Table of minimum direct gap and surface energy relative to the bulk and H2 for films that contain silicon

We calculated the minimum direct gap and surface energy relative to the bulk and H2 of 14 films that contain silicon with PBEsol, using GPAW 26.7.0, and the results are given below.

| crystal | crystal structure | film | minimum direct gap (eV) | surface energy against bulk and H2 (J/m²) |
|---|---|---|---|---|
| SiC(10-10) | P6_3mc | 10.7 Å, H-capped | 2.45 | −0.02 |
| SiGe3Sn2(010) | Cm | 4.2 Å, H-capped | 1.95 | 0.34 |
| Si4GeSn(010) | Imm2 | 4.0 Å, H-capped | 1.49 | 0.22 |
| Si3Sn(100) | Pmn2_1 | 6.0 Å, H-capped | 1.34 | 0.21 |
| Si5Sn(11-20) | P3m1 | 7.9 Å, H-capped | 1.09 | 0.11 |
| SiSn(001) | Pmma | 6.0 Å, H-capped | 1.03 | 0.81 |
| Si2Ge3Sn(100) | I-4m2 | 6.1 Å, H-capped | 0.99 | 0.29 |
| SiGe4Sn(010) | Imm2 | 6.2 Å, H-capped | 0.95 | 0.34 |
| Si3Ge(010) | Cc | 6.7 Å, H-capped | 0.86 | 0.18 |
| Si5Ge(010) | Imm2 | 11.6 Å, H-capped | 0.84 | 0.18 |
| Si2Sn(101) | I4_1/amd | 8.0 Å, H-capped | 0.80 | 0.22 |
| SiGe(100) | C2/m | 12.8 Å, H-capped | 0.80 | 0.25 |
| SiGe2Sn(010) | Fmm2 | 9.9 Å, H-capped | 0.75 | 0.46 |
| Si3Ge2C(100) | I-4m2 | 7.3 Å, H-capped | 0.35 | −0.20 |

Across the table, the minimum direct gap gave no clear indication of the surface energy relative to the bulk and H2. Across the table, the 9 crystals that contain tin had a mean surface energy relative to the bulk and H2 of 0.33 J/m², and the others one of 0.08 J/m². The lowest surface energy relative to the bulk and H2 in the table belonged to Si3Ge2C(100) (−0.20 J/m²), the highest to SiSn(001) (0.81 J/m²).